For 8 crystals that contain cadmium, the table gives the band gaps. These values come from calculations with RPBE+D3, carried out in VASP 6.6.1. The geometry of each crystal comes from an earlier relaxation with PBE. The mean atomic mass in the table is taken from the formula rather than from the calculations.

| crystal | mean atomic mass (u) | band gap (eV) |
|---|---|---|
| Mg2CdO3 (Immm) | 34.8 | 1.72 |
| CdS (zinc blende) | 72.2 | 1.22 |
| CaZnCd (Ima2) | 72.6 | 0.00 |
| Cd5Se2S3 (Cm) | 81.6 | 0.91 |
| BaCd2P2 (P-3m1) | 84.8 | 0.85 |
| BaCd2As2 (P-3m1) | 102.4 | 0.34 |
| CdTe (wurtzite) | 120.0 | 0.76 |
| BaCd2Sb2 (P-3m1) | 121.1 | 0.00 |

If we compare the band gap with the mean atomic mass, the one generally rises as the other falls, though not in every case. The tendency does not always hold. For CdTe the band gap is 0.76 eV, for CaZnCd it is 0.00 eV. The mean atomic mass of CdTe is 120.0 u, which is higher than the 72.6 u of CaZnCd. Calculations with RPBE+D3 generally underestimate band gaps relative to measured ones.